Computed maximum atomic spin moment, density of states near the Fermi level and change in volume per atom of point defects in crystals that contain iron

For each of 7 point defects in crystals that contain iron, the table gives the maximum atomic spin moment, density of states near the Fermi level and change in volume per atom as calculated with PBEsol in VASP 6.6.1.

| crystal | crystal structure | defect | max. spin moment of an atom (μB) | DOS within 0.4 eV of the Fermi level (states/eV per atom) | change in volume (%) |
|---|---|---|---|---|---|
| Fe | bcc | 3.12% Ta | 2.281 | 0.891 | 1.902 |
| KFe2As2 | I4/mmm | Mn-doped, cell of 25 atoms | 2.439 | 0.764 | 0.643 |
| FeNi4Pt | P3m1 | 6.25% Li | 2.524 | 1.196 | 0.089 |
| FeNi2 | I4/mmm | 20% Co | 2.578 | 1.014 | -0.427 |
| Fe6Co5Ni | Pmmm | 8.33% Cu | 2.730 | 0.857 | -0.132 |
| Fe3CoNi8 | Pmmm | 6.25% Al | 2.834 | 0.872 | 1.154 |
| Fe3Co2Pd | P4/mmm | 8.33% Pt | 2.845 | 0.872 | 1.421 |

Knowing the density of states near the Fermi level of a crystal in this set says little about its maximum atomic spin moment. I split the table into the 3 crystals that contain cobalt and the others. The mean maximum atomic spin moment is 2.803 μB in the first group and 2.455 μB in the second.